### Calculated mean nearest-neighbour distance, Young's modulus and density of states near the Fermi level for crystals that contain niobium

I ran r2SCAN calculations in the unnamed code for 13 crystals that contain niobium, and the table collects the resulting mean nearest-neighbour distance, Young's modulus and density of states near the Fermi level. The average atomic mass is just a consequence of the composition, so it is not an output of the calculations.

<table>
<tr><th>crystal</th><th>structure</th><th>mean nearest-neighbour distance (Å)</th><th>Young's modulus (GPa)</th><th>DOS within 0.2 eV of the Fermi level (states/eV per atom)</th><th>mean atomic mass (u)</th></tr>
<tr><td>Nb4W5</td><td>P-3m1</td><td>2.7452</td><td>246.7</td><td>0.54</td><td>143</td></tr>
<tr><td>NbRu4Mo</td><td>C2/m</td><td>2.5943</td><td>225.9</td><td>1.14</td><td>99</td></tr>
<tr><td>ZrNb</td><td>Cmmm</td><td>2.9565</td><td>73.1</td><td>1.68</td><td>92</td></tr>
<tr><td>Ta4NbC5</td><td>P-6m2</td><td>2.2654</td><td>347.3</td><td>0.77</td><td>88</td></tr>
<tr><td>Nb2CuRu</td><td>I4/mmm</td><td>2.7603</td><td>128.3</td><td>0.72</td><td>88</td></tr>
<tr><td>NbCo4Mo</td><td>C2/m</td><td>2.5424</td><td>196.7</td><td>0.74</td><td>71</td></tr>
<tr><td>TaNb2C3</td><td>P-3m1</td><td>2.2295</td><td>537.4</td><td>0.33</td><td>67</td></tr>
<tr><td>TiNbCu2</td><td>Pmmm</td><td>2.6511</td><td>124.0</td><td>0.90</td><td>67</td></tr>
<tr><td>NbWSi4</td><td>P4/mmm</td><td>2.6322</td><td>409.7</td><td>0.22</td><td>65</td></tr>
<tr><td>NbP</td><td>WC type</td><td>2.5442</td><td>295.2</td><td>0.23</td><td>62</td></tr>
<tr><td>Zr2NbCN2</td><td>P3m1</td><td>2.2550</td><td>425.5</td><td>0.30</td><td>53</td></tr>
<tr><td>TiNb2SiC4</td><td>P3m1</td><td>1.9972</td><td>164.7</td><td>0.45</td><td>39</td></tr>
<tr><td>Ti3NbN4</td><td>Cmmm</td><td>2.1198</td><td>474.5</td><td>0.42</td><td>37</td></tr>
</table>

If you compare densities of states near the Fermi level and Young's moduli, the crystals with the higher densities of states near the Fermi level mostly have the lower Young's moduli. Ta4NbC5 goes against this. Its density of states near the Fermi level is higher than that of TiNb2SiC4 (0.77 states/eV per atom against 0.45 states/eV per atom), yet its Young's modulus is higher (347.3 GPa against 164.7 GPa). TaNb2C3 has the highest Young's modulus, at 537.4 GPa, while ZrNb has the lowest, at 73.1 GPa.